### The density of states near the Fermi level and defect formation energy of point defects in crystals that contain barium

The values in the table come from PBEsol calculations in VASP and give the density of states near the Fermi level and defect formation energy of 10 point defects in crystals that contain barium.

| crystal | crystal structure | defect | DOS within 0.4 eV of the Fermi level (states/eV per atom) | defect formation energy (eV) |
|---|---|---|---|---|
| BaSrNb2O6 | P4/mmm | Nb vacancy, cell of 29 atoms | 0.11 | 2.9 |
| BaCd2Sb2 | P-3m1 | Cd interstitial, cell of 31 atoms | 0.13 | 1.0 |
| Ba2TiNbO6 | P4/mmm | H interstitial, cell of 31 atoms | 0.23 | 1.4 |
| BaIr2B2 | I4/mmm | Ba vacancy, cell of 24 atoms | 0.30 | 3.1 |
| Ba4Mg2In2Si3Ge | Fmm2 | Mg interstitial, cell of 25 atoms | 0.37 | 0.2 |
| BaPd2As2 | P4/mmm | Pd vacancy, cell of 29 atoms | 0.41 | 0.9 |
| BaMn2As2 | I4/mmm | As vacancy, cell of 24 atoms | 0.51 | 3.4 |
| Ba5Ge3 | P4/ncc | Ge interstitial, cell of 33 atoms | 0.65 | 1.5 |
| Ba3HfPb2O9 | P4/mmm | Ba vacancy (site 1 of 2), cell of 29 atoms | 0.67 | 9.0 |
| Ba2Mg | I4/mcm | Ba vacancy, cell of 23 atoms | 1.43 | 0.9 |

We find no clear connection between the density of states near the Fermi level and the defect formation energy of these crystals. The density of states near the Fermi level ranges from 0.11 states/eV per atom for the Nb vacancy in BaSrNb2O6 to 1.43 states/eV per atom for the Ba vacancy in Ba2Mg.

Only neutral defects appear, and the reference for exchanged atoms is the pure elements.